I calculated the phonon-limited resistivity at 300 K, formation energy and Debye temperature of 9 crystals of space group I4/mmm with PBEsol in the unnamed plane-wave code and list the results in the table below.

| crystal | resistivity from phonons at 300 K (μΩ cm) | formation energy (eV/atom) | elastic Debye temperature (K) |
|---|---|---|---|
| TaNb2W5 | 3.7 | −0.08 | 344 |
| Ti3Ru2 | 11.0 | −0.64 | 491 |
| HfTa2C3 | 17.9 | −0.80 | 584 |
| Hf2TiC3 | 19.7 | −0.93 | 608 |
| Zr3HfN4 | 12.0 | −1.92 | 618 |
| Nb4CN2 | 34.0 | −0.99 | 639 |
| Ta2NbC3 | 17.1 | −0.67 | 649 |
| Zr3C2N | 14.8 | −1.30 | 729 |
| Ti2VCN2 | 24.4 | −1.44 | 945 |

At the upper end of the formation energy values lies TaNb2W5 with −0.08 eV/atom. At the lower end lies Zr3HfN4 with −1.92 eV/atom. A higher formation energy mostly goes along with a lower Debye temperature in this set.

An exception is found for Ta2NbC3 and Hf2TiC3: the formation energy of Ta2NbC3 is higher (−0.67 eV/atom against −0.93 eV/atom), yet its Debye temperature is higher (649 K against 608 K). The 4 crystals that contain nitrogen have a mean formation energy of −1.41 eV/atom, against −0.62 eV/atom for the rest.